Density, band gap and mean nearest-neighbour distance across crystals of space group Imm2

I ran 8 crystals of space group Imm2 through CP2K at the PBE+D3(BJ) level. The table gives their density, band gap and mean nearest-neighbour distance. I didn't calculate the mean atomic mass. It's taken from the formula of each crystal.

| crystal | density (g/cm³) | band gap (eV) | mean nearest-neighbour distance (Å) | mean atomic mass (u) |
|---|---|---|---|---|
| CsRbO2 | 4.2 | 1.712 | 2.21 | 62.59 |
| Sn2SeS3 | 4.7 | 0.536 | 2.62 | 68.76 |
| Cd3Se2S | 5.3 | 0.677 | 2.58 | 87.87 |
| GaIn2Sb2P | 5.3 | 0.000 | 2.57 | 95.64 |
| Zn5Te2Se3 | 5.4 | 0.799 | 2.49 | 81.90 |
| Ga2InSb3 | 5.5 | 0.000 | 2.69 | 103.26 |
| AlIn4B3Sb4As4 | 5.5 | 0.000 | 2.36 | 81.59 |
| SiGeSn2O8 | 6.0 | 1.244 | 1.87 | 38.84 |

The mean nearest-neighbour distance ranges from 1.87 Å for SiGeSn2O8 to 2.69 Å for Ga2InSb3. There is a rough trend. A higher mean atomic mass mostly comes with a larger mean nearest-neighbour distance. GaIn2Sb2P and Sn2SeS3 go against this. GaIn2Sb2P has the higher mean atomic mass of the two (95.64 u against 68.76 u), but its mean nearest-neighbour distance is smaller: 2.57 Å against 2.62 Å.